### Density of states near the Fermi level and maximum atomic spin moment computed for point defects in crystals that contain cobalt

Calculated values of density of states near the Fermi level and maximum atomic spin moment for 17 point defects in crystals that contain cobalt follow. Method: r2SCAN, program: VASP. All geometries come from a prior relaxation with PBE.

```
crystal,crystal structure,defect,DOS within 0.4 eV of the Fermi level (states/eV per atom),max. spin moment of an atom (μB)
Fe2Co21B6,Fm-3m,"B interstitial, cell of 30 atoms",0.8,3.1
Fe2CoNi,P4/mmm,25% Cu,0.9,3.1
Fe3Co2Ni,Cmmm,"Fe-on-Co antisite, cell of 24 atoms",0.7,3.0
Co2SiO4,spinel,"Si vacancy, cell of 27 atoms",0.5,3.0
FeCoSi,P-3m1,"25% Ga, −1.2% biaxial strain in the (0001) plane",0.4,3.0
FeCo2Ni,Cmmm,25% Al,0.9,2.9
CoRh,R-3m,"Co-on-Rh antisite, cell of 32 atoms",1.0,2.1
Co3Ni2Pt2,I4/mmm,25% Ag,1.0,2.1
Co2Ir,Immm,"Co vacancy, +4.5% biaxial strain in the (010) plane, cell of 23 atoms",1.1,2.1
Co3Rh2Ru,P3m1,16.7% Ni,1.1,2.0
Co,fcc,"Cu-doped, cell of 27 atoms",0.7,1.9
TaCoSb,half-Heusler,"Co-on-Ta antisite, cell of 24 atoms",0.7,1.7
TaCo2,cubic Laves,25% Mo,1.0,1.6
BaCo2As2,I4/mmm,25% Zn,0.6,1.5
CoWP,Pnma,25% V,0.6,1.2
CoSe2,Pa-3,12.5% Te,0.3,1.2
NbCo3,P4/mmm,"16.7% Pt, −2% biaxial strain in the (001) plane",0.5,1.0
```

Sorting by maximum atomic spin moment gives no recognizable pattern in density of states near the Fermi level. Mean maximum atomic spin moment: 3.0 μB for the 5 entries that contain iron, 1.8 μB for the rest.